Table of maximum atomic spin moment and density of states near the Fermi level, films that contain manganese

Below are the maximum atomic spin moment and density of states near the Fermi level of 11 films that contain manganese, each obtained from an optB86b-vdW calculation in VASP. The crystal structures were relaxed beforehand with PBEsol.

```
crystal,crystal structure,film,max. spin moment of an atom (μB),DOS within 0.2 eV of the Fermi level (states/eV per atom)
MnAu2(001),I4/mmm,17.4 Å,3.874,0.44
MnCrAl2Ge2(100),–,"8 Å, Cr at the surface",2.378,0.55
MnAl2FeGe2(100),–,"8 Å, Fe at the surface",2.182,0.63
MgMnGe(100),P4/nmm,9.6 Å,2.718,0.69
MnCo2Si(110),–,"8 Å, Co at the surface",3.321,0.71
MnAlGe(100),P4/nmm,5.8 Å,2.347,0.76
MnAl2Co(110),–,"8 Å, Al at the surface",2.765,0.83
MnFeCoPt(110),P4mm,8.0 Å,3.783,0.90
MnFeCo2(010),–,"8 Å, Mn at the surface",3.166,1.04
MnCo(110),CsCl type,7.9 Å,3.160,1.20
Mn2Fe2Co(110),C2/m,11.1 Å,2.492,1.48
```

In this set, the density of states near the Fermi level is no guide to the maximum atomic spin moment. Mn2Fe2Co(110) has the highest density of states near the Fermi level in the table (1.48 states/eV per atom), and MnAu2(001) has the lowest density of states near the Fermi level (0.44 states/eV per atom). The mean density of states near the Fermi level is 1.03 states/eV per atom among the 6 crystals that contain cobalt and 0.61 states/eV per atom among the others.